Below you will find 8 crystals of two elements. Their Fermi velocity and density of states near the Fermi level were calculated with LDA (VWN), and FLEUR MaX-R8.1 was the program used. The structures used here were relaxed beforehand with a different method, PBE. Keep in mind that the mean atomic mass needs no calculation of this kind, since the formula already fixes it.

| crystal | structure | mean atomic mass (u) | mean Fermi velocity (×10⁵ m/s) | DOS within 0.2 eV of the Fermi level (states/eV per atom) |
|---|---|---|---|---|
| Zn3In | Pmm2 | 77.74 | 11.36 | 0.34 |
| SiGe | I-4m2 | 50.36 | 13.03 | 0.38 |
| Mg2Ni | antifluorite | 35.77 | 7.61 | 0.39 |
| TaW2 | P-3m1 | 182.88 | 7.40 | 0.45 |
| TaMo2 | Fmmm | 124.28 | 7.38 | 0.53 |
| V2Mn | CdI2 type | 52.27 | 4.06 | 0.76 |
| TaRu | P4/mmm | 141.01 | 4.78 | 1.03 |
| RuW2 | P-3m1 | 156.25 | 4.06 | 1.30 |

One trend stands out: when the Fermi velocity is higher, the density of states near the Fermi level is in most cases lower. Exceptions do occur, such as SiGe compared with Zn3In. With 13.03 ×10⁵ m/s against 11.36 ×10⁵ m/s, SiGe has the higher Fermi velocity, but its density of states near the Fermi level (0.38 states/eV per atom) is higher than that of Zn3In (0.34 states/eV per atom). Looking down the column, RuW2 has the highest density of states near the Fermi level in the table (1.30 states/eV per atom), while Zn3In has the lowest (0.34 states/eV per atom).